### Calculated minimum direct gap, electron affinity and ionisation energy of films that contain phosphorus

For 19 films that contain phosphorus, the minimum direct gap, electron affinity and ionisation energy were calculated with r2SCAN using the unnamed plane-wave code, and the results are given in the following table. Relaxation of the crystal structures had been carried out beforehand with PBEsol.

```
crystal,crystal structure,film,minimum direct gap (eV),electron affinity (eV),ionisation energy (eV)
In5Bi2P3(100),I-4m2,8.8 Å,0.393,4.1,4.5
Ga5SbAs2P2(100),Imm2,8.0 Å,1.018,4.0,4.9
In5Sb2P3(100),I-4m2,4.3 Å,1.296,3.6,4.9
Ga3InSb2AsP(010),Cm,10.5 Å,1.079,4.1,5.0
AlInSbP(11-20),R3m,8.4 Å,1.309,4.0,5.1
ZnBeGeSnP4(100),I-4,8.1 Å,1.031,4.3,5.1
AlB2AsP2(11-20),P3m1,6.7 Å,0.784,4.7,5.2
AlIn4Sb2P3(11-20),R3m,8.6 Å,1.389,3.9,5.2
In4As2PN(11-20),R3m,6.1 Å,0.922,4.4,5.2
In2AsP(11-20),R3m,6.3 Å,1.075,4.5,5.3
In5As3P2(11-20),R3m,8.5 Å,1.374,3.9,5.3
In2TlP3(11-20),P3m1,6.3 Å,1.224,4.4,5.3
AlGa4P2N3(11-20),R3m,6.8 Å,1.636,3.8,5.5
ScP(11-20),P6_3/mmc,3.7 Å,1.281,4.3,5.5
Ga5InP6(010),Cm,11.7 Å,1.948,4.3,5.6
Al2InAsP2(11-20),P3m1,8.0 Å,1.832,4.1,5.7
Li3PS4(100),I-42m,13.9 Å,2.561,3.5,6.0
Al2GaInP4(11-20),R3m,3.9 Å,2.491,3.7,6.0
SbPO4(010),P2_1/m,18.2 Å,4.246,2.9,7.0
```

- The largest minimum direct gap in the table was that of SbPO4(010) (4.246 eV), and the smallest was that of In5Bi2P3(100) (0.393 eV).
- A higher ionisation energy was usually found in the crystals whose minimum direct gap was larger.
- Compared with AlB2AsP2(11-20), In5Sb2P3(100) had a larger minimum direct gap, 1.296 eV against 0.784 eV, and yet a lower ionisation energy, 4.9 eV against 5.2 eV, contrary to the tendency.